### Selected sheets that contain sulfur and their calculated band gap and mean nearest-neighbour distance

The table below lists the band gap and mean nearest-neighbour distance of 19 sheets that contain sulfur. All values were calculated with optB88-vdW in CP2K.

| crystal | form | band gap (eV) | mean nearest-neighbour distance (Å) |
|---|---|---|---|
| CdSnP2S6 | single layer | 2.046 | 2.2072 |
| VWS4 | single layer | 0.000 | 2.3794 |
| Al2SeS | single layer | 2.138 | 2.4003 |
| ReMoS4 | single layer | 0.000 | 2.4070 |
| PtS2 | single layer | 1.774 | 2.4114 |
| TaMoS4 | single layer | 0.000 | 2.4439 |
| NbMoSeS3 | single layer | 0.000 | 2.4604 |
| HfTiS4 | single layer | 0.498 | 2.4676 |
| TiSeS | single layer | 0.000 | 2.4738 |
| WSeS | single layer | 1.687 | 2.4739 |
| TaNbS4 | single layer | 0.000 | 2.4800 |
| CdSnSb2S6 | single layer | 0.905 | 2.4889 |
| Pt4TeSe3S4 | single layer | 1.271 | 2.4892 |
| WMoTe2S2 | single layer | 0.000 | 2.5660 |
| HfSeS | 3 layers | 0.675 | 2.5870 |
| Ge5Pb3Se5S3 | single layer | 0.957 | 2.6150 |
| SnS2 | 2 layers | 1.343 | 2.6258 |
| GeSnBi4S8 | single layer | 0.000 | 2.7368 |
| Sb2S3 | 2 layers | 0.533 | 2.7636 |

For TiSeS the mean nearest-neighbour distance is 2.4738 Å and for CdSnSb2S6 it is 2.4889 Å, almost the same value, while the band gap amounts to 0.000 eV for the former and 0.905 eV for the latter. The band gap does not follow the mean nearest-neighbour distance in any recognizable way across the crystals listed. Among the crystals in the table, 4 contain molybdenum. Their mean band gap is 0.000 eV, compared with 0.922 eV for the remainder.